For 7 crystals that contain nitrogen, the net spin moment per atom and density of states near the Fermi level were calculated with r2SCAN+rVV10 using VASP 6.6.1. The results are collected in the following table. Prior to these calculations, all structures had been relaxed using rev-vdW-DF2. The column for mean atomic mass requires no calculation of the kind described above. It is determined by the formula.

```
crystal	structure	mean atomic mass (u)	net moment per atom (μB)	DOS within 0.2 eV of the Fermi level (states/eV per atom)
CrCuIN	R3m	64.1	0.81	0.46
MnSnN2	P3m1	50.4	0.72	0.24
FePb2N2	I4/mmm	99.7	0.72	0.34
Co2NF	R3m	37.7	0.67	0.29
MnPb2N2	I4/mmm	99.5	0.62	0.29
CrPb2N2	I4/mmm	98.9	0.41	0.37
VPbAsN	P3m1	86.8	0.31	0.41
```

Of the crystals in the table, CrCuIN has the largest net spin moment per atom (0.81 μB) and VPbAsN the smallest (0.31 μB). Within this set, the mean atomic mass shows no evident dependence on the net spin moment per atom.